## Table of band gaps for crystals of 5 elements

The following table holds the band gaps of 10 crystals of 5 elements. The values come from calculations in VASP with HSE06. Structural relaxation was done in advance, with PBEsol. The mean atomic mass requires no calculation. It is fixed by the formula.

| crystal | band gap (eV) | mean atomic mass (u) |
|---|---|---|
| Zn2CdHgTe2Se2 (Pmm2) | 1.072 | 107.11 |
| Cs2InAgBr3Cl3 (Fmm2) | 1.614 | 83.46 |
| Zr2Zn2CuAg3Se8 (C2) | 1.751 | 83.26 |
| Na2HgSiTeSe3 (Cm) | 1.416 | 79.90 |
| Al3InSb2AsP (Cm) | 1.484 | 68.15 |
| BaSrHfSnO6 (F-43m) | 5.857 | 61.81 |
| Ba2SrTiMoO8 (R3m) | 4.252 | 48.78 |
| YScAl2In2N6 (P3m1) | 2.573 | 41.79 |
| Al3GaInB3N8 (Pm) | 3.623 | 25.62 |
| KBe2BO3F2 (R32) | 8.061 | 17.10 |

In most cases, a larger band gap goes with a lower mean atomic mass. The tendency does not hold for Cs2InAgBr3Cl3 compared with Na2HgSiTeSe3. Although the band gap of Cs2InAgBr3Cl3 is larger, at 1.614 eV against 1.416 eV, its mean atomic mass of 83.46 u is higher than the 79.90 u of Na2HgSiTeSe3.

Whether each of these crystals can be made is not settled by such calculations, and some of them exist only on paper.